**Table of density and volume per atom for crystals that contain hafnium**

This memo covers 10 crystals that contain hafnium. For each one the table gives the density and volume per atom, calculated with PBE in the unnamed code.

| crystal | structure | density (g/cm³) | volume per atom (Å³) |
|---|---|---|---|
| Ba2Hf2O | P-3m1 | 8.00 | 26.9 |
| Hf3WSi2 | I4/mmm | 8.53 | 25.2 |
| HfSi3O8 | P3m1 | 2.69 | 20.1 |
| ScHf2 | P6_3/mmc | 9.65 | 23.1 |
| Hf3TiN3 | Pm-3m | 11.60 | 12.8 |
| HfN | P-3m1 | 13.57 | 11.8 |
| HfSbH5 | R-3m | 7.80 | 9.3 |
| Zr4HfC3 | I4/mmm | 7.53 | 16.0 |
| YHf2 | I4/mmm | 9.64 | 25.6 |
| HfTi3O8 | P-4m2 | 5.94 | 10.5 |

HfN has the highest density in the table, at 13.57 g/cm³, and HfSi3O8 the lowest density, at 2.69 g/cm³. Density and volume per atom do not appear to be related in any obvious way here. Density is the mean atomic mass divided by the volume per atom. With the mass in u and the volume in Å³, multiplying by 1.6605 gives g/cm³.